# Crystals that contain aluminium: minimum direct gaps

The table below holds 12 crystals that contain aluminium. Its columns give the minimum direct gaps. The values come from calculations with G0W0@PBE in VASP. The crystal structures were relaxed beforehand with PBE. Note the difference in origin: the mean atomic mass is set by the formula, while the other values are calculated.

| crystal | minimum direct gap (eV) | mean atomic mass (u) |
|---|---|---|
| AlGaSbAs (P3m1) | 0.77 | 73.3 |
| AlGa2As3 (Imm2) | 1.48 | 65.2 |
| AlGa3As2P2 (Cm) | 1.85 | 56.0 |
| Al2Ga2AsP3 (Fmm2) | 2.24 | 45.2 |
| YAlGaN3 (Imm2) | 2.15 | 37.9 |
| AlGa2N3 (I-4m2) | 3.57 | 34.7 |
| AlGa2N3 (P6_3mc) | 3.59 | 34.7 |
| LaScAl2O6 (P-3m1) | 5.51 | 33.4 |
| AlCl3 (R-3c) | 5.40 | 33.3 |
| AlN (rock salt) | 7.13 | 20.5 |
| AlN (zinc blende) | 5.60 | 20.5 |
| AlB2N3 (Cmc2_1) | 5.97 | 15.1 |

The range of the minimum direct gap runs from 0.77 eV for AlGaSbAs to 7.13 eV for AlN (rock salt). A larger minimum direct gap usually means a lower mean atomic mass in this table. The link is a tendency, not an exact one. One exception is Al2Ga2AsP3 against YAlGaN3. Al2Ga2AsP3 has the larger minimum direct gap (2.24 eV against 2.15 eV). Yet its mean atomic mass is higher: 45.2 u against 37.9 u. Split the table into two groups. The 7 crystals that contain gallium average 2.24 eV in minimum direct gap. The rest average 5.92 eV.